Calculations with PBEsol in VASP 6.6.1 gave the density, formation energy and volume per atom for 8 crystals that contain silicon, which are tabulated below. Values of the mean atomic mass were taken from the formula of each crystal rather than from the calculations.

\begin{tabular}{lrrrr}
\hline
crystal & mean atomic mass (u) & density (g/cm³) & formation energy (eV/atom) & volume per atom (Å³) \\
\hline
TaPtSi4 (Amm2) & 81.4 & 9.44 & -0.23 & 14.3 \\
Si2C (Pm) & 22.7 & 2.89 & 0.40 & 13.1 \\
Pd2SiGe (Pmc2\_1) & 78.4 & 8.57 & -0.55 & 15.2 \\
V10Si3Ge3 (P-62m) & 50.7 & 6.35 & -0.48 & 13.3 \\
ZrPt4MoSi6 (Pm) & 94.7 & 10.32 & -0.72 & 15.2 \\
CoIrRuSi6 (I4mm) & 57.9 & 6.79 & -0.48 & 14.1 \\
TaWSi4 (P4/mmm) & 79.5 & 9.52 & -0.48 & 13.9 \\
ZrHfSiGe (Pm) & 92.6 & 8.78 & -0.88 & 17.5 \\
\hline
\end{tabular}

The calculations placed ZrHfSiGe at the top of the range in volume per atom, with 17.5 Å³, and Si2C at the bottom, with 13.1 Å³. The volume per atom tended to fall as the formation energy rose. One deviation concerned TaPtSi4 and V10Si3Ge3. Although TaPtSi4 had the higher formation energy, with -0.23 eV/atom against -0.48 eV/atom, its volume per atom (14.3 Å³) was larger than that of V10Si3Ge3 (13.3 Å³). Grouping the crystals showed a mean volume per atom of 15.3 Å³ for the 3 that contain germanium, against 14.1 Å³ for all others.